**Calculated band gap and effective electron mass for crystals that contain tin**

For 6 crystals that contain tin I calculated the band gap and effective electron mass with PBE, using CP2K. The results are in the table below. The crystal structures were relaxed with PBEsol before these calculations. Mean atomic masses are not from the calculations but from the formulas.

```
crystal	structure	mean atomic mass (u)	band gap (eV)	electron mass (mₑ)
Zr2HfSnO8	Pmm2	51	2.6	0.5
Ge3SnO8	Immm	39	1.2	0.2
BaSnP2O8	P-3m1	37	3.5	0.6
HfSn5N8	F-43m	63	1.0	0.1
SnPb5O8	P4_22_12	92	1.4	0.3
Ba3HfSn2O9	Cmmm	65	2.2	0.3
```

Of all entries, BaSnP2O8 has the largest band gap, at 3.5 eV, and HfSn5N8 has the smallest, at 1.0 eV. Where the band gap is larger, the effective electron mass is usually larger too.